## Crystals that contain lead: minimum direct gap and formation energy

For each of 18 crystals that contain lead, the table gives minimum direct gap and formation energy. Values are results of PBE calculations carried out with VASP 6.6.1.

| crystal | structure | minimum direct gap (eV) | formation energy (eV/atom) |
|---|---|---|---|
| NbPb2BiO6 | Amm2 | 1.98 | −1.6839 |
| Sr2ZrPbO6 | C2/m | 1.99 | −2.5154 |
| CdPb4Te2Se3 | Cm | 0.69 | −0.4677 |
| CaTi2PbO6 | I-42m | 1.92 | −2.7138 |
| Pb5SeS4 | C2/m | 0.47 | −0.5464 |
| Co2PbAs2H2O10 | C2/m | 0.45 | −1.1099 |
| ZnPb2S3 | P3m1 | 1.60 | −0.4652 |
| CaZrTiPbO6 | F-43m | 2.48 | −2.7503 |
| NaLaTi4Pb2O12 | P-42m | 1.81 | −2.6729 |
| ZnSnPb4Te6 | P-3m1 | 0.50 | −0.3290 |
| Li6PbO5 | I4mm | 1.61 | −1.6519 |
| Si5SnPbC5 | P3 | 1.52 | 0.3485 |
| Ti2SnPbO6 | R-3 | 2.09 | −2.1598 |
| ZrPbS3 | P4mm | 1.82 | −1.0199 |
| Ti3SnPb2O9 | P4/mmm | 1.38 | −2.2699 |
| SrPbTe2 | R-3m | 1.56 | −1.0573 |
| Zr2HfPb3O9 | Cmmm | 2.45 | −2.4927 |
| Cd3PbSeS3 | P3m1 | 1.05 | −0.5524 |

The highest formation energy in the table belongs to Si5SnPbC5 (0.3485 eV/atom), the lowest to CaZrTiPbO6 (−2.7503 eV/atom). The minimum direct gap and the formation energy broadly move in opposite directions: a larger minimum direct gap usually comes with a lower formation energy. A counterexample is ZnPb2S3 against Co2PbAs2H2O10: its minimum direct gap is larger (1.60 eV against 0.45 eV), but its formation energy of −0.4652 eV/atom is higher than the −1.1099 eV/atom of Co2PbAs2H2O10. Another case: with minimum direct gap values of 1.82 eV for ZrPbS3 and 1.38 eV for Ti3SnPb2O9, ZrPbS3 has the larger minimum direct gap, while its formation energy of −1.0199 eV/atom is higher than the value of −2.2699 eV/atom found for Ti3SnPb2O9. Splitting the table by whether the crystals contain oxygen gives mean formation energies of −2.2020 eV/atom for those 10 crystals and −0.5112 eV/atom for the others. The minimum direct gap of NaLaTi4Pb2O12 (1.81 eV) is close to that of ZrPbS3 (1.82 eV), while their formation energies differ markedly: −2.6729 eV/atom against −1.0199 eV/atom.